Calculated Fermi velocity, volume per atom and formation energy for crystals of two elements

The table lists Fermi velocity, volume per atom and formation energy for 8 crystals of two elements. All values were calculated with revPBE in SIESTA.

| crystal | mean Fermi velocity (×10⁵ m/s) | volume per atom (Å³) | formation energy (eV/atom) |
|---|---|---|---|
| SiSn (NiAs type) | 9.153 | 23.688 | 0.4415 |
| TiAg (P4/nmm) | 3.696 | 17.569 | −0.0496 |
| NbW2 (CdI2 type) | 5.497 | 17.498 | 0.3764 |
| NbMo2 (CdI2 type) | 5.468 | 17.233 | 0.2926 |
| TiMo (Cmmm) | 4.243 | 16.289 | −0.0702 |
| Al2Mo (I4/mmm) | 3.024 | 15.591 | −0.0855 |
| HfN (wurtzite) | 4.074 | 15.090 | −1.3241 |
| NbN (wurtzite) | 3.148 | 13.404 | −0.8399 |

A higher formation energy mostly goes with a higher Fermi velocity in this table. Al2Mo goes against this: its formation energy is higher than that of HfN (−0.0855 eV/atom against −1.3241 eV/atom), yet its Fermi velocity is lower (3.024 ×10⁵ m/s against 4.074 ×10⁵ m/s).